## Table of minimum direct gap, formation energy and density for crystals that contain tin

The table lists the minimum direct gap, formation energy and density of 6 crystals that contain tin, calculated with MS2 in GPAW.

\begin{tabular}{lrrr}
\hline
crystal & minimum direct gap (eV) & formation energy (eV/atom) & density (g/cm³) \\
\hline
SiGeSn2 (P-4m2) & 0.42 & 0.1099 & 5.1 \\
SiSn (P-6m2) & 0.58 & 0.1559 & 4.5 \\
Si5Sn (P3m1) & 0.96 & 0.1217 & 3.2 \\
LiAlSn (half-Heusler) & 1.70 & -0.2180 & 3.9 \\
SnSiO4 (Cmmm) & 2.68 & -2.0734 & 5.9 \\
SnPbO3 (cubic perovskite) & 3.13 & -1.4159 & 9.2 \\
\hline
\end{tabular}

Where the minimum direct gap was larger, the formation energy was usually lower. This did not hold for SiSn and SiGeSn2. SiSn had a larger minimum direct gap (0.58 eV, against 0.42 eV for SiGeSn2), and yet its formation energy was higher: 0.1559 eV/atom against 0.1099 eV/atom.